The table below lists the basal-plane product of resistivity and mean free path, volume per atom, c-axis Drude plasma energy and density of 8 crystals of space group P-3m1 that contain rhodium. All values were calculated with PBEsol in VASP 6.6.1.

\begin{tabular}{lrrrr}
\hline
crystal & basal-plane product of resistivity and mean free path (×10⁻¹⁶ Ω m²) & volume per atom (Å³) & c-axis Drude plasma energy (eV) & density (g/cm³) \\
\hline
NiRh2 & 3.986 & 12.6 & 7.40 & 11.61 \\
RhRu2 & 4.581 & 13.4 & 6.89 & 12.62 \\
RhRu & 4.440 & 13.4 & 6.52 & 12.62 \\
Al3Ni2Rh & 8.316 & 12.3 & 6.37 & 6.77 \\
CuRh & 5.270 & 12.6 & 6.24 & 10.95 \\
PdRh & 4.340 & 14.0 & 5.97 & 12.42 \\
AuRhSn2 & 8.286 & 20.3 & 5.03 & 10.99 \\
In3Rh2 & 9.215 & 18.9 & 5.02 & 9.68 \\
\hline
\end{tabular}

There is a tendency here: a higher density usually goes along with a smaller basal-plane product of resistivity and mean free path. The trend is not followed by RhRu2 and NiRh2. The density of RhRu2 is higher (12.62 g/cm³, against 11.61 g/cm³ for NiRh2), while the basal-plane product of resistivity and mean free path of RhRu2, at 4.581 ×10⁻¹⁶ Ω m², is larger than the 3.986 ×10⁻¹⁶ Ω m² of NiRh2.